# Density of states near the Fermi level, degree of spin polarisation near the Fermi level and net spin moment per atom of crystals that contain iron

The density of states near the Fermi level, degree of spin polarisation near the Fermi level and net spin moment per atom shown below were not measured but calculated, with optB88-vdW in VASP 6.6.1, for 8 crystals that contain iron. The geometry of each crystal was taken from a previous relaxation, which used PBE as its method. The mean atomic mass is listed only for comparison, since it can be found from the formula without any calculation.

| crystal | DOS within 0.2 eV of the Fermi level (states/eV per atom) | degree of spin polarisation (%) | net moment per atom (μB) | mean atomic mass (u) |
|---|---|---|---|---|
| FeB (Pnma) | 0.82 | 75 | 0.571 | 33 |
| FeCo3Ni4 (P2/m) | 1.13 | 71 | 1.215 | 58 |
| FeNi6Pt (P4/mmm) | 1.29 | 64 | 0.829 | 75 |
| Fe3NiB4 (Pm) | 0.59 | 64 | 0.302 | 34 |
| FeNiCl4 (Cmmm) | 0.77 | 56 | 0.379 | 43 |
| Fe2Co2N (P4/mmm) | 0.99 | 33 | 1.516 | 49 |
| V3Fe3Sn2 (P-6m2) | 0.84 | 19 | 0.648 | 70 |
| FeNiB (Fmmm) | 0.82 | 12 | 0.601 | 42 |

Reading down the column, we find that the degree of spin polarisation near the Fermi level is highest for FeB, at 75 %, and lowest for FeNiB, at 12 %. Knowing the mean atomic mass of a crystal in this table does not tell us much about its degree of spin polarisation near the Fermi level, since the two show no clear relation here.